Calculations with PET-OMat-S in UPET gave the elastic constant C33, maximum zone-centre phonon frequency without LO shift and elastic constant C12 of 18 crystals that contain nickel shown in the table.

| crystal | structure | C33 (GPa) | max. phonon at Γ, no LO shift (cm⁻¹) | C12 (GPa) |
|---|---|---|---|---|
| NiIrGe | P6_3/mmc | 271.6 | 252 | 503.96 |
| Ni2Pd | P6_3/mmc | 356.0 | 253 | 260.46 |
| TiNiPtRu | P4mm | 260.2 | 244 | 213.85 |
| Ni2Ru2SiGe | P-6m2 | 313.8 | 351 | 209.47 |
| Mn3Fe2Ni5 | P4/mmm | 201.2 | 257 | 173.61 |
| NbZn2Ni9 | P4/mmm | 236.0 | 268 | 145.90 |
| FeNi6Sb | P4/mmm | 231.9 | 273 | 132.77 |
| Cd2Co3Ni3C2 | P-4m2 | 315.2 | 630 | 130.29 |
| NiIrRu | I4mm | 342.8 | 251 | 124.22 |
| Cd2Fe3Ni3C2 | P4mm | 285.4 | 610 | 117.91 |
| Co3Ni2W2 | I4mm | 270.2 | 259 | 113.19 |
| CaZrNi10 | P6/mmm | 299.0 | 367 | 108.22 |
| NiCuSn | I4/mmm | 173.0 | 226 | 100.60 |
| Ba2FeNiO6 | P4/mmm | 147.9 | 456 | 74.40 |
| LaGaNi2Si | I4mm | 116.5 | 336 | 58.89 |
| ZnNiSb2 | P-3m1 | 110.5 | 211 | 54.56 |
| MnNiTe2 | R-3m | 70.5 | 160 | 29.42 |
| Na2CoNiAs2 | P-4m2 | 51.4 | 239 | 12.94 |

Crystals with a higher elastic constant C33 tend to have a higher elastic constant C12. CaZrNi10 departs from the tendency relative to Mn3Fe2Ni5: elastic constant C33 299.0 GPa against 201.2 GPa, elastic constant C12 108.22 GPa against 173.61 GPa. Its elastic constant C12 is thus lower although its elastic constant C33 is higher. Similar elastic constant C33 does not imply similar elastic constant C12: NiIrGe has 271.6 GPa and 503.96 GPa, Co3Ni2W2 has 270.2 GPa and 113.19 GPa. Elastic constant C12: maximum 503.96 GPa for NiIrGe, minimum 12.94 GPa for Na2CoNiAs2.